This table covers 10 crystals of space group Pm-3m. It gives their volume per atom and transverse speed of sound, calculated with SevenNet-0. The program was SevenNet 0.13.0.

```
crystal   volume per atom (Å³)  transverse speed of sound (km/s)
CaMg3Se4                22.469                              2.75
Te                      32.736                              0.99
Y3InP4                  22.858                              3.03
Ga3InSb4                25.677                              1.71
Zr3HfN4                 12.151                              3.41
Lu3PbS4                 21.526                              1.39
TiGa3N4                  9.799                              4.07
As                      20.324                              2.80
Pb4Se3S                 29.328                              1.60
Bi                      35.267                              1.44
```

- The transverse speed of sound and the volume per atom tend to move in opposite directions. A higher transverse speed of sound usually comes with a smaller volume per atom.
- An exception: Ga3InSb4 has a higher transverse speed of sound than Lu3PbS4 (1.71 km/s against 1.39 km/s). Its volume per atom is larger all the same (25.677 Å³ against 21.526 Å³).
- The transverse speed of sound ranges from 0.99 km/s for Te to 4.07 km/s for TiGa3N4.